Comparison of crystals that contain scandium by density, maximum zone-centre phonon frequency without LO shift and volume per atom

For 11 crystals that contain scandium, the table gives the density, maximum zone-centre phonon frequency without LO shift and volume per atom. These are calculated values, obtained with PET-OMat-S+D3(BJ) in UPET. The mean atomic mass column is derived from the formula and is not a computed property.

| crystal | structure | density (g/cm³) | max. phonon at Γ, no LO shift (cm⁻¹) | mean atomic mass (u) | volume per atom (Å³) |
|---|---|---|---|---|---|
| ScAl5N6 | C2/m | 4.177 | 763.35 | 21.99 | 8.7 |
| Sc3Al3InN7 | I4mm | 4.919 | 823.27 | 30.62 | 10.3 |
| YScAl2N4 | P4mm | 4.641 | 805.60 | 30.48 | 10.9 |
| ScAgTeS | I2_12_12_1 | 4.693 | 343.71 | 78.12 | 27.6 |
| NaScTe2 | I4/mcm | 4.616 | 255.45 | 80.79 | 29.1 |
| Sc5AlN6 | P4/mmm | 4.295 | 777.34 | 27.98 | 10.8 |
| ScB6N7 | Fmm2 | 2.693 | 1506.16 | 14.85 | 9.2 |
| YScGa2N4 | P4mm | 5.960 | 744.82 | 41.17 | 11.5 |
| MgScSe2I | P2/m | 4.407 | 291.04 | 70.82 | 26.7 |
| ScN | zinc blende | 3.418 | 499.51 | 29.48 | 14.3 |
| YSc2GaN4 | I-4m2 | 5.350 | 597.65 | 38.07 | 11.8 |

The maximum zone-centre phonon frequency without LO shift spans a range from 255.45 cm⁻¹ for NaScTe2 up to 1506.16 cm⁻¹ for ScB6N7, which mark the lowest and highest values in the set. Crystals with a higher maximum zone-centre phonon frequency without LO shift tend to have a smaller volume per atom, though the trend has exceptions. The trend does not hold for Sc3Al3InN7 compared with ScAl5N6. Although Sc3Al3InN7 has the higher maximum zone-centre phonon frequency without LO shift, 823.27 cm⁻¹ against 763.35 cm⁻¹, its volume per atom of 10.3 Å³ is larger than the 8.7 Å³ of ScAl5N6. A mean maximum zone-centre phonon frequency without LO shift of 814.71 cm⁻¹ is found for the 8 crystals that contain nitrogen, against 296.73 cm⁻¹ for the remaining ones.